## Computed minimum direct gap, mean nearest-neighbour distance and minimum optical phonon frequency of crystals of two elements

Calculated values (PBE, CP2K) of the minimum direct gap, mean nearest-neighbour distance and minimum optical phonon frequency are listed for 12 crystals of two elements.

```
crystal	minimum direct gap (eV)	mean nearest-neighbour distance (Å)	min. optical phonon at Γ (cm⁻¹)
SiGe (P2_1/m)	0.7	2.3960	80.3
Si3Ge (Imm2)	0.7	2.3809	79.7
ZnO (P4_2/mnm)	0.8	1.9748	45.2
TeSe5 (C2)	0.8	2.4729	49.5
FeSe2 (Pnnm)	0.8	2.3817	143.5
RuTe2 (Pnnm)	0.9	2.6729	100.7
Al2Os (I4/mmm)	1.3	2.6218	246.8
RuS2 (Pnnm)	1.4	2.3040	157.2
PtP2 (Pa-3)	1.5	2.2712	125.0
SnC7 (P-43m)	1.6	1.7167	322.1
ZrSe2 (I-42d)	1.9	2.5548	44.1
Li2O (Pn-3m)	3.1	1.8185	30.6
```

SnC7 has the highest minimum optical phonon frequency in the table, 322.1 cm⁻¹, and Li2O the lowest, 30.6 cm⁻¹. In this table, minimum optical phonon frequency and minimum direct gap show no clear relation.